A table of formation energy, lattice parameter b and lattice parameter a for crystals of space group C222 that contain oxygen

We calculated the formation energy, lattice parameter b and lattice parameter a of 9 crystals of space group C222 that contain oxygen with MACE-MPA-0+D3(BJ), using MACE 0.3.16, and collect the results here. Unlike the other columns, the mean atomic mass is taken from the formula rather than calculated.

```
crystal	formation energy (eV/atom)	b (Å)	mean atomic mass (u)	a (Å)
GeC2O6	-1.0981	8.339	21	4.5390
Si2CO6	-2.2433	8.192	18	4.8892
Ge2CO6	-1.4158	8.622	28	5.0932
Si2GeO6	-2.5714	9.058	25	5.1424
Zr3GeO8	-3.0541	10.461	40	5.5914
Ti2GeO6	-2.6598	9.679	29	5.7145
Ti2SnO6	-2.5416	10.222	34	5.7678
Hf2GeO6	-2.8515	10.063	58	6.0564
Zr2GeO6	-2.6976	10.187	39	6.0685
```

- The lattice parameter a is largest for Zr2GeO6, with 6.0685 Å, and smallest for GeC2O6, with 4.5390 Å.
- Crystals with a higher mean atomic mass mostly have a larger lattice parameter a as well, though the trend is not strict.
- One exception is Zr3GeO8, with a mean atomic mass of 40 u and a lattice parameter a of 5.5914 Å, compared with Ti2SnO6, with a mean atomic mass of 34 u and a lattice parameter a of 5.7678 Å. Its mean atomic mass is higher, but its lattice parameter a is smaller.
- If we split the table, the 3 crystals that contain carbon come to a mean lattice parameter a of 4.8405 Å, compared with 5.7235 Å for the remaining ones.